Table of films with (100) faces with their electron affinity, ionisation energy and minimum direct gap

The table below lists the electron affinity, ionisation energy and minimum direct gap of 8 films with (100) faces, all calculated with rSCAN in VASP. Before these calculations, the structures had been relaxed with PBEsol, which is another method.

| crystal | crystal structure | film | electron affinity (eV) | ionisation energy (eV) | minimum direct gap (eV) |
|---|---|---|---|---|---|
| ZnCd2Hg2S5(100) | Imm2 | 4.1 Å | 3.97 | 5.919 | 1.95 |
| Ag2Se(100) | P2_12_12_1 | 9.0 Å | 4.21 | 5.653 | 1.56 |
| Ga3InO6(100) | – | 12 Å, In at the surface | 4.36 | 7.059 | 2.70 |
| Al2AsP(100) | Pmn2_1 | 7.9 Å | 4.36 | 5.904 | 1.57 |
| Hg3Te2Se(100) | I-4m2 | 6.8 Å | 4.37 | 5.184 | 0.82 |
| TaNO(100) | C2/m | 12.4 Å | 4.61 | 7.220 | 2.83 |
| TiO2(100) | P4_2/mnm | 4.6 Å | 4.82 | 8.455 | 3.64 |
| GeO2(100) | rutile | 6.6 Å | 6.05 | 8.946 | 3.00 |

Going up in minimum direct gap, the ionisation energy mostly goes up as well: a larger minimum direct gap tends to come with a higher ionisation energy. A case that breaks the pattern is TiO2(100). Its minimum direct gap is larger than that of GeO2(100) (3.64 eV vs. 3.00 eV), and still its ionisation energy is lower, 8.455 eV against 8.946 eV for GeO2(100). At the top end for ionisation energy is GeO2(100) with 8.946 eV. At the bottom is Hg3Te2Se(100) with 5.184 eV. For the 4 crystals that contain oxygen, the mean ionisation energy is 7.920 eV. For all the others it is 5.665 eV.